The table below lists the minimum optical phonon frequency, formation energy and maximum zone-centre phonon frequency without LO shift of 10 crystals that contain bismuth, calculated with PBEsol in GPAW.

\begin{tabular}{lrrr}
\hline
crystal & min. optical phonon at Γ (cm⁻¹) & formation energy (eV/atom) & max. phonon at Γ, no LO shift (cm⁻¹) \\
\hline
Li3Bi (Fm-3m) & 167.22 & -0.57 & 321 \\
CoCuSnBi (P3m1) & 115.94 & 0.03 & 232 \\
LiSnBi (half-Heusler) & 98.80 & -0.09 & 179 \\
Y2PdPtBi2 (R3m) & 65.09 & -1.03 & 180 \\
NaHg2Bi (Heusler) & 55.02 & -0.18 & 132 \\
Mg3Bi2 (P-3m1) & 52.58 & -0.24 & 231 \\
AlBiSb2 (P-4m2) & 32.44 & 0.16 & 281 \\
GaInBiAs (Pmm2) & 30.82 & -0.05 & 213 \\
RbNa2BiI6 (Fm-3m) & -77.03 & -0.93 & 129 \\
Ca2TaBiO6 (Fm-3m) & -248.33 & -2.31 & 855 \\
\hline
\end{tabular}

The formation energy ranges from −2.31 eV/atom for Ca2TaBiO6 to 0.16 eV/atom for AlBiSb2. Sorting by minimum optical phonon frequency does not bring the formation energy into any recognisable order.

Should any phonon frequency in the table be negative, it is to be read as imaginary, and the structure is then not stable in this form.